### Results for crystals that contain hafnium: minimum direct gaps

This table holds the calculated minimum direct gaps of 8 crystals that contain hafnium. The calculations were done in FLEUR at the LDA (VWN) level. The crystal structures had been relaxed with PBEsol before these calculations. The mean atomic mass in the table is not a calculated result. It follows directly from the formula.

```
crystal    structure  minimum direct gap (eV)  mean atomic mass (u)
SrHfO3        I4/mcm                      4.0                 62.82
ZrHf2SnO8       C2/m                      2.4                 57.91
BaSrHf2O6      Fm-3m                      3.6                 67.79
HfGe3O8         Immm                      1.6                 43.70
Li8HfO6          R-3                      5.6                 22.00
Ba2HfTiO6      Fm-3m                      2.4                 59.70
HfSi2N4          R3m                      2.3                 41.53
ZrHfO4        P2_1/c                      3.6                 55.62
```

Knowing the minimum direct gap of a crystal here does not tell you much about its mean atomic mass.